### Computed values for crystals that contain titanium: formation energy, mean nearest-neighbour distance and density

I calculated the formation energy, mean nearest-neighbour distance and density of 12 crystals that contain titanium with r2SCAN+rVV10, using VASP 6.6.1, and put the results in the table below. The mean atomic mass in the table is taken from the formula and is not a calculation result.

| crystal | structure | mean atomic mass (u) | formation energy (eV/atom) | mean nearest-neighbour distance (Å) | density (g/cm³) |
|---|---|---|---|---|---|
| TiBiO3 | cubic perovskite | 61 | -2.2366 | 2.1274 | 8.3 |
| Ba2TiPbO6 | P4/mmm | 63 | -2.7565 | 2.1832 | 7.4 |
| ZrHfTiGeO8 | P222 | 43 | -3.2924 | 1.8823 | 7.0 |
| Zr2HfTiO8 | I-42m | 45 | -3.7603 | 1.9815 | 6.8 |
| TiMo3Se8 | Imm2 | 81 | -0.8163 | 2.5316 | 6.4 |
| TiVGe | P4/nmm | 57 | -0.6408 | 2.5709 | 6.4 |
| TiMo2Se4S2 | P-3m1 | 69 | -0.8594 | 2.5035 | 5.7 |
| Zr3TiO8 | I-42m | 37 | -3.7350 | 1.9835 | 5.6 |
| HfTiSe2S2 | Cm | 75 | -1.5650 | 2.4970 | 5.6 |
| TiCoSi | half-Heusler | 45 | -0.5460 | 2.3941 | 5.3 |
| Ti3GaC2 | P6_3/mmc | 40 | -0.9769 | 2.2191 | 5.3 |
| TiNbAl2 | P4/mmm | 49 | -0.4037 | 2.8208 | 5.0 |

The mean nearest-neighbour distance ranges from 1.8823 Å for ZrHfTiGeO8 up to 2.8208 Å for TiNbAl2. As a rough trend, the entries with a higher formation energy also have a larger mean nearest-neighbour distance. I'd point to TiCoSi and TiMo3Se8 as one exception. The formation energy is -0.5460 eV/atom for TiCoSi and -0.8163 eV/atom for TiMo3Se8, while the mean nearest-neighbour distance is 2.3941 Å for TiCoSi and 2.5316 Å for TiMo3Se8, so the mean nearest-neighbour distance of TiCoSi is smaller despite its higher formation energy.